For this report I calculated the outward shift of the neighbours and maximum shift of a host atom of 12 point defects in crystals that contain gallium with r2SCAN, using GPAW 26.7.0, and the results are collected in the table.

```
crystal	crystal structure	defect	mean outward shift of neighbours (Å)	max. shift of a host atom (Å)
GaSe	–	Ga vacancy, sheet, cell of 35 atoms	-0.61	1.19
AlGa7As8	Pm	As vacancy (site 6 of 6), cell of 31 atoms	-0.20	0.73
GaIn2As3	P3m1	As vacancy (next to 3 Ga and 1 In), cell of 23 atoms	-0.10	0.78
Ga5InAs6	Cm	As vacancy (site 4 of 6), cell of 23 atoms	-0.07	0.49
AlGaCu	half-Heusler	Cu vacancy, cell of 23 atoms	-0.06	0.08
Al2GaSbAs2	P3m1	Al-on-Sb antisite, cell of 24 atoms	-0.03	0.10
GaRu	CsCl type	Ga vacancy, cell of 31 atoms	0.00	0.05
Li2GaRh	F-43m	Rh-on-Ga antisite, cell of 32 atoms	0.02	0.05
Ga5Pd	I4/mcm	Ga-on-Pd antisite, cell of 24 atoms	0.06	0.07
Al5GaAs6	Pmm2	Ga-on-As antisite (site 4 of 4), cell of 24 atoms	0.06	0.07
GaB5As6	Pmm2	B vacancy (site 3 of 3), cell of 23 atoms	0.06	0.13
SrGa2	P6/mmm	Ga vacancy, cell of 23 atoms	0.08	0.08
```

There is a rough trend in the table. The crystals with a larger outward shift of the neighbours usually have a smaller maximum shift of a host atom. An example that breaks the pattern is the Ga vacancy in SrGa2 compared with the Ga vacancy in GaRu. Its outward shift of the neighbours (0.08 Å) is larger than that of the Ga vacancy in GaRu (0.00 Å), and still its maximum shift of a host atom (0.08 Å) is larger than the 0.05 Å of the Ga vacancy in GaRu.